We calculated the volume per atom and density of 16 crystals of four elements with rigid-ion Morse in LAMMPS and list the results below. The mean atomic mass requires no calculation, since the formula alone fixes it.

| crystal | volume per atom (Å³) | density (g/cm³) | mean atomic mass (u) |
|---|---|---|---|
| SiGeSn2O8 (Imm2) | 10.45 | 6.17 | 39 |
| ZnCu2SiO4 (P-3m1) | 10.83 | 5.46 | 36 |
| Ba2SrTi3O9 (Cmmm) | 12.57 | 5.72 | 43 |
| Mg4GeSnO8 (P3m1) | 11.94 | 4.14 | 30 |
| Sr7CaZr8O24 (Pm-3m) | 14.34 | 5.12 | 44 |
| Sr3Zr2SnO9 (P4/mmm) | 14.10 | 5.56 | 47 |
| MgTi2ZnO6 (R3) | 10.46 | 4.47 | 28 |
| MgZnAl4O8 (Cm) | 9.58 | 4.03 | 23 |
| SrCaSn2O6 (I-42m) | 12.94 | 5.92 | 46 |
| BaCaTiO4 (I4mm) | 13.96 | 4.92 | 41 |
| TiGeSn2O8 (P-1) | 10.90 | 6.17 | 40 |
| SiGeSn2O8 (R3m) | 23.59 | 2.73 | 39 |
| Sr2ZrSnO6 (I4/m) | 13.75 | 5.81 | 48 |
| BaSrTi2O6 (R-3m) | 12.45 | 5.56 | 42 |
| Zn2SiSnO6 (R-3) | 10.31 | 6.02 | 37 |
| BaCa3Zr4O12 (P-42m) | 13.71 | 4.93 | 41 |

Ordered by volume per atom, the crystals fall roughly into the same order of mean atomic mass. Compared with SrCaSn2O6, SiGeSn2O8 (R3m) has a larger volume per atom (23.59 Å³ against 12.94 Å³) but a lower mean atomic mass (39 u against 46 u), contrary to the trend. Among these crystals, the volume per atom is largest for SiGeSn2O8 (R3m) (23.59 Å³) and smallest for MgZnAl4O8 (9.58 Å³). Splitting the table into the 4 crystals that contain zinc and the rest gives a mean volume per atom of 10.29 Å³ for the first group and 13.72 Å³ for the second.